Each row of the table is one of 14 crystals of space group Pmc2_1 that contain germanium, with its lattice parameter c and lattice parameter b as obtained from PBEsol calculations in Quantum ESPRESSO 7.5.

```
crystal	c (Å)	b (Å)
PdIrGe2	5.5448	6.203
Pd2SiGe	5.6218	6.157
PdPtGe2	5.7125	6.141
NiPdGe2	5.5674	6.009
CoPtSiGe	5.3068	6.030
PtRuSiGe	5.6992	6.427
NiPtSiGe	5.4111	5.897
Y2MgGeSb	7.4058	7.436
CoNiSiGe	5.2186	5.810
TaVGe4	6.3626	8.692
PdPtSiGe	5.6412	6.060
NiRuGe2	5.7235	6.159
VMoGe4	6.2970	8.534
NiPtGe2	5.5025	5.965
```

The two ends of the lattice parameter b column are TaVGe4, whose value of 8.692 Å is the largest, and CoNiSiGe, whose value of 5.810 Å is the smallest. The lattice parameter c mostly follows the lattice parameter b, so that a larger lattice parameter b tends to come with a larger lattice parameter c.

One exception is PdIrGe2 compared with PdPtGe2: its lattice parameter b is larger, 6.203 Å against 6.141 Å, but its lattice parameter c of 5.5448 Å is smaller than the 5.7125 Å of PdPtGe2. The 5 crystals that contain nickel have a mean lattice parameter b of 5.968 Å, against 6.853 Å for the rest. These results do not tell whether every crystal listed can actually be made. Some are known only from calculations.